The formation energy and mean nearest-neighbour distance of crystals that contain manganese as calculated

The table below lists the formation energy and mean nearest-neighbour distance of 14 crystals that contain manganese, as I calculated them with PBEsol in Quantum ESPRESSO 7.5. No calculation was needed for the mean atomic mass, since the formula fixes it.

| crystal | structure | mean atomic mass (u) | formation energy (eV/atom) | mean nearest-neighbour distance (Å) |
|---|---|---|---|---|
| TiMnO3 | R3c | 30.16 | −2.45 | 1.909 |
| CaMnO3 | Pnma | 28.60 | −2.40 | 1.975 |
| Mn3FeF8 | P2/m | 31.05 | −2.17 | 2.048 |
| MgMnO2 | R-3m | 27.81 | −1.98 | 2.142 |
| Li7Mn4RhO12 | C2 | 23.47 | −1.87 | 1.955 |
| MnS2 | Fd-3m | 39.69 | −0.62 | 2.304 |
| Mn3GaN | Pm-3m | 49.71 | −0.43 | 2.017 |
| Mn2NiPd3Ge3 | Amm2 | 78.41 | −0.30 | 2.513 |
| MnCuP | P-62m | 49.82 | −0.21 | 2.264 |
| MnTe2 | Pa-3 | 103.38 | −0.10 | 2.687 |
| MnFeCo3Ni3 | R-3m | 57.96 | −0.01 | 2.460 |
| MnFeCo3Ni3 | P4mm | 57.96 | 0.00 | 2.450 |
| Mn2NiPtSb2 | P-62m | 101.19 | 0.03 | 2.600 |
| Mn2InSb | P-6m2 | 86.61 | 0.06 | 2.651 |

- I find that a larger mean nearest-neighbour distance usually goes with a higher formation energy here.
- The tendency does not hold for Mn3FeF8 and Li7Mn4RhO12. The mean nearest-neighbour distance of Mn3FeF8 is larger (2.048 Å against 1.955 Å), but its formation energy (−2.17 eV/atom) is lower than that of Li7Mn4RhO12 (−1.87 eV/atom).
- In this table the highest formation energy belongs to Mn2InSb, with 0.06 eV/atom, and the lowest formation energy to TiMnO3, with −2.45 eV/atom.